# Results for point defects in crystals that contain carbon: defect formation energy, maximum shift of a host atom and outward shift of the neighbours

We calculated the defect formation energy, maximum shift of a host atom and outward shift of the neighbours of 15 point defects in crystals that contain carbon with PET-OMat-S. The runs were done in UPET 0.3.1. The table below collects the results.

| crystal | crystal structure | defect | defect formation energy (eV) | max. shift of a host atom (Å) | mean outward shift of neighbours (Å) |
|---|---|---|---|---|---|
| TaNbVC3 | C2/m | Nb-on-Ta antisite, cell of 24 atoms | 0.273 | 0.0 | 0.02 |
| ScTaInC | P-6m2 | C vacancy, cell of 31 atoms | 2.906 | 0.0 | 0.03 |
| TiTa2C3 | I4/mmm | Ti vacancy, cell of 29 atoms | 5.235 | 0.1 | 0.05 |
| Ti8C5 | R-3m | C vacancy (site 3 of 3), cell of 25 atoms | 1.895 | 0.1 | 0.06 |
| ZrWBC | R3m | W-on-Zr antisite, cell of 28 atoms | 2.005 | 0.1 | -0.06 |
| Nb2C | CdI2 type | Nb vacancy, cell of 26 atoms | 3.415 | 0.1 | 0.08 |
| ZrHf3C2N2 | I4/mmm | Zr vacancy, cell of 31 atoms | 4.379 | 0.1 | 0.08 |
| HfTi2CN2 | P-3m1 | Hf vacancy, cell of 23 atoms | 3.493 | 0.1 | 0.09 |
| ZrC | rock salt | Zr vacancy, cell of 31 atoms | 8.718 | 0.1 | 0.12 |
| TiNbCN | R3m | Nb vacancy, cell of 27 atoms | 3.227 | 0.1 | 0.02 |
| SnC | R3m | Sn vacancy (site 4 of 4), cell of 31 atoms | 5.844 | 0.2 | 0.11 |
| WSiC2 | P3m1 | C-on-Si antisite (site 2 of 2), cell of 32 atoms | 3.544 | 0.2 | -0.23 |
| Si2CO6 | C2 | C vacancy, cell of 35 atoms | 9.577 | 0.2 | 0.10 |
| CaCN2 | R-3m | Ca vacancy, −0.5% biaxial strain in the (0001) plane, cell of 31 atoms | 7.285 | 0.3 | 0.24 |
| Si7C | Cm | Si vacancy (site 6 of 7), −0.75% biaxial strain in the (001) plane, cell of 31 atoms | 2.365 | 0.6 | 0.09 |

In most cases, the crystals with a larger outward shift of the neighbours also have a higher defect formation energy. Compare the C vacancy in Ti8C5 with the C-on-Si antisite in WSiC2. The outward shift of the neighbours is larger for the C vacancy in Ti8C5 (0.06 Å against -0.23 Å). The defect formation energy is lower for the C vacancy in Ti8C5 (1.895 eV against 3.544 eV).

The defect formation energy spans from 0.273 eV for the Nb-on-Ta antisite in TaNbVC3 to 9.577 eV for the C vacancy in Si2CO6. The mean defect formation energy is 2.305 eV over the 3 crystals that contain niobium. It is 4.771 eV over the remaining crystals. The pure elements serve as the source and sink of atoms for each defect energy. All defects are neutral.